## Calculated longitudinal speed of sound, elastic constant C44 and mean nearest-neighbour distance for crystals that contain silicon

We ran GFN1-xTB calculations in tblite for 10 crystals that contain silicon, and the table gives their longitudinal speed of sound, elastic constant C44 and mean nearest-neighbour distance.

```
crystal	structure	longitudinal speed of sound (km/s)	C44 (GPa)	mean nearest-neighbour distance (Å)
SiC7	P3m1	15.50	259	1.579
Si4PbC5	I-4m2	8.10	140	1.964
TaSi3Ge3C	P3m1	5.09	27	2.238
Si9Sn2C	P3	6.85	35	2.252
Si7Sn	P-43m	6.95	48	2.440
SiGe	zinc blende	5.97	48	2.468
Si4Ge5Sn	I-4	5.50	45	2.471
Si3Ge4Sn	P-43m	5.25	38	2.481
Si2Ge3Sn	I-4m2	5.10	36	2.482
Si3Sn7	R3m	4.16	18	2.628
```

The longitudinal speed of sound and the elastic constant C44 tend to rise together: a higher longitudinal speed of sound usually comes with a higher elastic constant C44. Si9Sn2C and Si4Ge5Sn go against this. The longitudinal speed of sound is 6.85 km/s for Si9Sn2C and 5.50 km/s for Si4Ge5Sn, while the elastic constant C44 is 35 GPa for Si9Sn2C and 45 GPa for Si4Ge5Sn, so Si9Sn2C has the lower elastic constant C44 despite its higher longitudinal speed of sound.